## Crystals that contain sodium: band gaps

Calculations with B3LYP in VASP give the band gaps for the 7 crystals that contain sodium in the table below. The atomic positions and cell shapes come from an earlier relaxation with PBEsol. We include the mean atomic mass for reference. It comes from the chemical formula, not from the calculations.

| crystal | structure | mean atomic mass (u) | band gap (eV) |
|---|---|---|---|
| NaLiO | half-Heusler | 15.31 | 5.1 |
| Na3Bi | Fm-3m | 69.49 | 0.6 |
| Na3Sb | P6_3/mmc | 47.68 | 1.6 |
| Na2LiY3S6 | C2/m | 42.67 | 3.6 |
| Na3CuO3 | P4_2/mnm | 25.79 | 3.1 |
| NaMnO2 | P-1 | 27.48 | 4.1 |
| Na2LiSb | P6_3mc | 43.67 | 2.0 |

Of all the crystals in the table, NaLiO has the largest band gap, 5.1 eV, and Na3Bi the smallest, 0.6 eV. On the whole, the band gap is smaller where the mean atomic mass is higher, although this is a tendency and not a strict rule. Na2LiY3S6 and Na3CuO3 go against this. Although Na2LiY3S6 has the higher mean atomic mass of the two (42.67 u and 25.79 u), its band gap of 3.6 eV is larger than the 3.1 eV of Na3CuO3. The 3 crystals that contain oxygen have a mean band gap of 4.1 eV, the others one of 1.9 eV.